## Calculated formation energy, maximum zone-centre phonon frequency without LO shift and volume per atom of crystals of three elements

In this exercise we examine 17 crystals of three elements. The table reports their formation energy, maximum zone-centre phonon frequency without LO shift and volume per atom, each calculated with PET-OMAD-S as implemented in UPET.

| crystal | formation energy (eV/atom) | max. phonon at Γ, no LO shift (cm⁻¹) | volume per atom (Å³) |
|---|---|---|---|
| HfWN2 (C2/m) | −0.977 | 603.3 | 10.825 |
| LiCdC12 (P6/mmm) | 0.001 | 1479.2 | 12.500 |
| HfMoC (R3m) | −0.454 | 697.3 | 13.869 |
| NbWMo2 (F-43m) | −0.055 | 236.0 | 15.897 |
| Nb2AsP (Cm) | −0.921 | 389.6 | 16.387 |
| ZrSnN2 (Ima2) | −0.791 | 750.4 | 16.958 |
| Ga3Cu3Sn2 (P4mm) | 0.066 | 156.1 | 17.001 |
| InAgAu4 (R3) | −0.096 | 152.2 | 17.473 |
| HfPtGe2 (Pmn2_1) | −0.538 | 234.6 | 17.532 |
| NaZnP (P4/nmm) | −0.407 | 295.9 | 18.360 |
| Na2CuCl3 (P-3m1) | −1.284 | 255.3 | 19.465 |
| SrMgSe2 (P4/mmm) | −1.529 | 208.3 | 25.680 |
| Al5Sb4As (R3m) | −0.159 | 346.2 | 27.837 |
| Na4MgCd (I422) | 0.023 | 228.1 | 30.687 |
| Ga3In4Sb7 (R3m) | −0.078 | 207.3 | 31.992 |
| Hg5Te3Se2 (R3m) | −0.149 | 164.5 | 32.301 |
| HgCdTe2 (P3m1) | −0.253 | 142.7 | 34.435 |

The volume per atom is largest for HgCdTe2, which reaches 34.435 Å³, and smallest for HfWN2, which has 10.825 Å³. In most cases, the crystals whose maximum zone-centre phonon frequency without LO shift is higher are those whose volume per atom is smaller. One exception is Al5Sb4As. Its maximum zone-centre phonon frequency without LO shift of 346.2 cm⁻¹ exceeds the 156.1 cm⁻¹ of Ga3Cu3Sn2, while its volume per atom, at 27.837 Å³, is larger than that of Ga3Cu3Sn2, at 17.001 Å³. Grouping the table, we obtain a mean volume per atom of 14.075 Å³ for the 3 crystals that contain hafnium and of 22.641 Å³ for all others.